## Crystals of three elements and their density and mean nearest-neighbour distance

This page gathers density and mean nearest-neighbour distance for 7 crystals of three elements. None of these numbers are measured. They come from PBEsol calculations run in SIESTA. The mean atomic mass column is not computed by the method. It is fixed by the formula of each crystal.

```
crystal                     density (g/cm³)  mean nearest-neighbour distance (Å)  mean atomic mass (u)
Hf2SiN3 (C2/m)                        11.35                                 2.05                    71
Ta2NbC3 (P-62m)                       11.39                                 2.16                    82
SrCo2Si2 (I4/mmm)                      5.48                                 2.44                    52
NiCu2Ag (I-4m2)                        9.79                                 2.60                    73
LaSnO (P4/nmm)                         6.61                                 2.62                    91
NaCdCl3 (cubic perovskite)             2.95                                 2.78                    48
CaLaBi (Cmm2)                          6.52                                 3.24                   129
```

On the whole, a higher density goes with a smaller mean nearest-neighbour distance in this table. Expect some exceptions. Not every pair follows this. For LaSnO the density is 6.61 g/cm³ and the mean nearest-neighbour distance is 2.62 Å. For SrCo2Si2 they are 5.48 g/cm³ and 2.44 Å. So the higher density here comes with the larger mean nearest-neighbour distance. The mean nearest-neighbour distance ranges from 2.05 Å for Hf2SiN3 up to 3.24 Å for CaLaBi.